This page collects mean nearest-neighbour distance, band gap and electron affinity for 9 films that contain arsenic. All values come from PBEsol calculations in GPAW.

```
crystal           crystal structure                    film  mean nearest-neighbour distance (Å)  band gap (eV)  electron affinity (eV)
In3AsN2(100)                   Imm2                   7.5 Å                                2.190            0.6                    4.43
Al2AsP(11-20)                   R3m                  15.8 Å                                2.379            1.0                    4.51
AlGa2As2P(11-20)               P3m1                   6.0 Å                                2.404            0.3                    5.01
IrAs2(010)                   P2_1/c                   6.1 Å                                2.405            0.4                    4.59
AlAs(11-20)                wurtzite                   8.0 Å                                2.429            1.6                    3.93
Ga3InAs4(010)                    Cm                   4.1 Å                                2.434            1.7                    3.74
Ga3AlAs4(11-20)                P3m1                  10.0 Å                                2.442            1.2                    3.99
AlInAs2(11-20)                  R3m                   8.3 Å                                2.490            1.1                    4.07
BaZn2As2(101)                     –  8 Å, As at the surface                                2.637            0.6                    3.90
```

As a rule, where the band gap is larger, the electron affinity is smaller. The tendency does not hold for AlInAs2(11-20) and BaZn2As2(101). With 1.1 eV against 0.6 eV, AlInAs2(11-20) has the larger band gap, yet its electron affinity (4.07 eV) is larger than that of BaZn2As2(101) (3.90 eV).